The 16 point defects in crystals that contain tungsten in the table below are compared by their distance to the site's neighbours and change in volume per atom. Every entry is a calculated value, obtained with PET-MAD-S 1.6 as implemented in UPET 0.3.1.

| crystal | crystal structure | defect | mean distance to neighbours (Å) | change in volume (%) |
|---|---|---|---|---|
| Ti4WC5 | R-3m | 20% P | 2.5211 | 8.856 |
| WO3 | ReO3 type | 25% Ta | 1.9528 | 2.792 |
| RuWO5 | Amm2 | 20% F | 2.0906 | 2.777 |
| ZrWCS | P-6m2 | Te-doped, cell of 32 atoms | 2.8252 | 2.042 |
| HfWC | P3m1 | F-doped, cell of 27 atoms | 2.3595 | 1.452 |
| WB2 | P6_3/mmc | 4.17% O | 1.6730 | 1.287 |
| TaW2MoP4 | Pmm2 | 25% Nb | 2.5127 | 1.076 |
| Ta2W3N5 | P-6m2 | Hf-doped, cell of 40 atoms | 2.2660 | 0.760 |
| W2MoN3 | P-6m2 | O-doped, +2% biaxial strain in the (0001) plane, cell of 24 atoms | 2.2508 | 0.525 |
| W4MoN5 | P-6m2 | O-doped, cell of 40 atoms | 2.2661 | 0.497 |
| WMo7 | Im-3m | Hf-doped, cell of 32 atoms | 2.7905 | 0.425 |
| ZrHfTi2W8 | P3m1 | 16.7% Nb | 3.1359 | 0.124 |
| Ta3W3N4 | P4mm | 25% O | 2.2231 | 0.088 |
| HfWN2 | P-6 | 16.7% Mo | 2.0178 | -0.080 |
| Al5CuWMo | P4/mmm | 5% Ge | 2.7511 | -0.125 |
| ZrWN2 | P-6 | 11.1% Ti | 2.1861 | -1.174 |

Of all the entries, Ti4WC5 with 20% P shows the largest change in volume per atom and ZrWN2 with 11.1% Ti the smallest: 8.856 % against -1.174 %. Knowing the change in volume per atom of one of these crystals says little about its distance to the site's neighbours.